### Current results on density of states near the Fermi level, elastic constant C13 and volume per atom for crystals that contain phosphorus

I have now computed density of states near the Fermi level, elastic constant C13 and volume per atom for 9 crystals that contain phosphorus with LDA, running SIESTA 5.4.2, and the results are collected in the following table.

```
crystal,structure,DOS within 0.2 eV of the Fermi level (states/eV per atom),C13 (GPa),volume per atom (Å³)
Zr2PC,P4/mmm,0.32,57.88,15.204
MgAuP,P-62m,0.14,78.50,16.801
BaInP,P6_3/mmc,0.43,24.74,27.849
BaNiAgP2,I-4m2,0.57,60.47,18.849
Ba2TaPO6,P4/mmm,0.06,94.87,13.062
MgHg2AsP,P3m1,0.21,48.02,20.653
WPCl,P-6m2,0.64,44.08,16.384
AlSbP2,R3m,0.17,15.59,24.849
Mg2PbP2,P-4m2,0.45,37.70,21.322
```

I see a general tendency for a larger volume per atom to go with a lower elastic constant C13. I note an exception in MgAuP compared with Zr2PC: its volume per atom is larger (16.801 Å³ versus 15.204 Å³), while its elastic constant C13 is higher (78.50 GPa versus 57.88 GPa). The elastic constant C13 ranges from 15.59 GPa for AlSbP2 to 94.87 GPa for Ba2TaPO6.